Below are the surface energy and mean nearest-neighbour distance of 10 films with (110) faces. Every value was computed with PET-MAD-S 1.6 using UPET.

| crystal | crystal structure | film | surface energy (J/m²) | mean nearest-neighbour distance (Å) |
|---|---|---|---|---|
| Hf3TiC4(110) | P4/mmm | 4.5 Å | 1.89 | 2.1703 |
| ZnCu4(110) | I4/m | 12.3 Å | 1.93 | 2.4832 |
| CsRbPt3S4(110) | Fmm2 | 8.3 Å | 0.88 | 2.5507 |
| HfPtGe(110) | half-Heusler | 6.5 Å | 2.10 | 2.6005 |
| MgCuSn(110) | half-Heusler | 8.7 Å | 1.06 | 2.6294 |
| Ta3WMo2(110) | P4/mmm | 6.8 Å | 2.98 | 2.7260 |
| Li2MgCd(110) | Heusler | 11.8 Å | 0.71 | 2.8206 |
| Pb4TeSe2S(110) | P4mm | 12.3 Å | 0.13 | 2.8257 |
| Sn4PbTe4Se(110) | I4mm | 9.6 Å | 0.24 | 2.9613 |
| CaTe(110) | rock salt | 15.6 Å | 0.70 | 3.1298 |

There is a general tendency here: where the mean nearest-neighbour distance is larger, the surface energy is usually lower. This does not hold for Ta3WMo2(110) and Hf3TiC4(110). The mean nearest-neighbour distance of Ta3WMo2(110) is larger (2.7260 Å against 2.1703 Å), but its surface energy of 2.98 J/m² is higher than the 1.89 J/m² of Hf3TiC4(110). Likewise, CaTe(110) and Pb4TeSe2S(110) do not follow the trend. The mean nearest-neighbour distance of CaTe(110) is larger, at 3.1298 Å against 2.8257 Å for Pb4TeSe2S(110), yet the surface energy of CaTe(110), 0.70 J/m², is higher than that of Pb4TeSe2S(110), 0.13 J/m². The 3 crystals that contain tellurium have a mean surface energy of 0.36 J/m², compared with 1.65 J/m² for the rest. In this set, Pb4TeSe2S(110) has the lowest surface energy, at 0.13 J/m², and Ta3WMo2(110) the highest surface energy, at 2.98 J/m².